# Crystals of three elements, calculated longitudinal speed of sound and shear modulus

Calculations with PET-OMat-S in UPET 0.3.1 were performed for 19 crystals of three elements, and the resulting longitudinal speed of sound and shear modulus are collected in the table below. The mean atomic mass in the table is not a result of the calculations but follows from the formula.

| crystal | longitudinal speed of sound (km/s) | mean atomic mass (u) | shear modulus (GPa) |
|---|---|---|---|
| HfAlAu (half-Heusler) | 4.24 | 134.1 | 49 |
| RbBiO3 (cubic perovskite) | 4.91 | 68.5 | 64 |
| Zr6TeSe5 (P-62m) | 5.46 | 89.1 | 75 |
| HfSiS (P4/nmm) | 5.69 | 79.5 | 93 |
| Si8Ge3Sn (P1) | 6.35 | 46.8 | 50 |
| CoPdSn2 (P-3m1) | 4.32 | 100.7 | 42 |
| YTi2N (P6_3/mmc) | 5.09 | 49.7 | 32 |
| Al2NiRh (P3m1) | 5.92 | 53.9 | 64 |
| MnFe2Ge (Heusler) | 6.55 | 59.8 | 101 |
| NaBiSe2 (Imma) | 3.25 | 97.5 | 21 |
| Ga4AsP3 (Cm) | 5.56 | 55.8 | 46 |
| In3BP4 (P-43m) | 5.28 | 59.9 | 40 |
| InCuPd2 (I4/mmm) | 4.36 | 97.8 | 46 |
| CdIr3N (Pm-3m) | 4.42 | 140.6 | 64 |
| Mn2FeGe (Ama2) | 5.20 | 59.6 | 71 |
| WSiN2 (P3m1) | 7.18 | 60.0 | 156 |
| ZrNbB4 (Immm) | 9.18 | 37.9 | 219 |
| Ti2NbN3 (I4/mmm) | 8.48 | 38.4 | 134 |
| TaCu2Ru (P4/mmm) | 4.89 | 102.3 | 69 |

For most entries, a higher longitudinal speed of sound is accompanied by a lower mean atomic mass. WSiN2 and YTi2N run against this tendency. Although WSiN2 has the higher longitudinal speed of sound (7.18 km/s, compared with 5.09 km/s for YTi2N), its mean atomic mass of 60.0 u is higher than the 49.7 u of YTi2N. InCuPd2 (longitudinal speed of sound 4.36 km/s, mean atomic mass 97.8 u) and CdIr3N (longitudinal speed of sound 4.42 km/s, mean atomic mass 140.6 u) agree closely in the first property but not in the second.